Density of states near the Fermi level and c-axis product of resistivity and mean free path of crystals of space group P3m1 that contain tin

Let me start with what is in the table: 14 crystals of space group P3m1 that contain tin and their density of states near the Fermi level and c-axis product of resistivity and mean free path, each value from an unnamed-code calculation with PBEsol.

```
crystal    DOS within 0.2 eV of the Fermi level (states/eV per atom)  c-axis product of resistivity and mean free path (×10⁻¹⁶ Ω m²)
NiCuSn                                                          0.56                                                             8.8
InNiAuSn                                                        0.50                                                            15.1
AuPd2Sn                                                         0.49                                                            16.4
CuAuPd2Sn                                                       0.44                                                            10.9
CuAgSn2                                                         0.44                                                             8.0
InAuPtSn                                                        0.42                                                            18.5
CuAgSn3                                                         0.41                                                             8.0
AgPdSnSb                                                        0.39                                                            16.9
InAuPd2Sn                                                       0.39                                                            15.8
CuPdSnSb                                                        0.36                                                            13.0
Cu2AuSn                                                         0.35                                                             8.8
InAgAuSn                                                        0.33                                                            14.4
InCuAuSn                                                        0.33                                                            13.1
AgAuPdSn2                                                       0.32                                                            20.5
```

If we look down the density of states near the Fermi level column, NiCuSn has the highest density of states near the Fermi level, 0.56 states/eV per atom, while AgAuPdSn2 has the lowest density of states near the Fermi level, 0.32 states/eV per atom. Sorting these crystals by density of states near the Fermi level tells us nothing clear about their c-axis product of resistivity and mean free path.